The product of resistivity and mean free path and Debye temperature of 10 crystals that contain aluminium were calculated with PBEsol, using VASP, and are collected in the table.

```
crystal            resistivity × mean free path (×10⁻¹⁶ Ω m²)  elastic Debye temperature (K)
AlCuRu2 (Pmm2)                                          8.349                          415.9
ScHfAl (P4/nmm)                                        18.405                          227.0
BaMgAl3 (I-4m2)                                        21.747                          373.4
Al3Ni (P-6m2)                                           9.767                          350.7
CrAlFe2 (Heusler)                                      15.037                          611.0
Al3Co2Ir (P4/mmm)                                      17.299                          529.7
AlAg (WC type)                                         12.464                          302.6
Al3CuRu2 (Cmmm)                                        15.518                          527.0
AlRu (CsCl type)                                        5.531                          531.5
Ti2AlW (P4/mmm)                                        12.114                          415.9
```

Among the entries, the highest Debye temperature belongs to CrAlFe2, at 611.0 K, and the lowest to ScHfAl, at 227.0 K. In this set, Debye temperature and product of resistivity and mean free path do not appear to be related in any clear way. Al3Co2Ir (529.7 K) and AlRu (531.5 K) are nearly matched in Debye temperature. Their product of resistivity and mean free path, by contrast, is 17.299 ×10⁻¹⁶ Ω m² and 5.531 ×10⁻¹⁶ Ω m², respectively.